Below, 6 crystals of space group P4/nmm that contain molybdenum are listed together with their formation energy and mean nearest-neighbour distance, which were obtained from PBE calculations in Quantum ESPRESSO 7.5.

| crystal | formation energy (eV/atom) | mean nearest-neighbour distance (Å) |
|---|---|---|
| AlMoN | -0.141 | 2.3167 |
| NiMo | 0.076 | 2.5534 |
| NbMo | -0.092 | 2.7737 |
| PdMoGe | -0.100 | 2.6042 |
| HfMoN2 | -0.930 | 2.1930 |
| AgMo | 0.418 | 2.7062 |

Crystals with a higher formation energy tend to have a larger mean nearest-neighbour distance as well. An exception is found in NiMo and NbMo: the formation energy of NiMo is higher (0.076 eV/atom against -0.092 eV/atom), yet its mean nearest-neighbour distance is smaller (2.5534 Å against 2.7737 Å). For NbMo a mean nearest-neighbour distance of 2.7737 Å was obtained, the largest in the set, and for HfMoN2 one of 2.1930 Å, the smallest.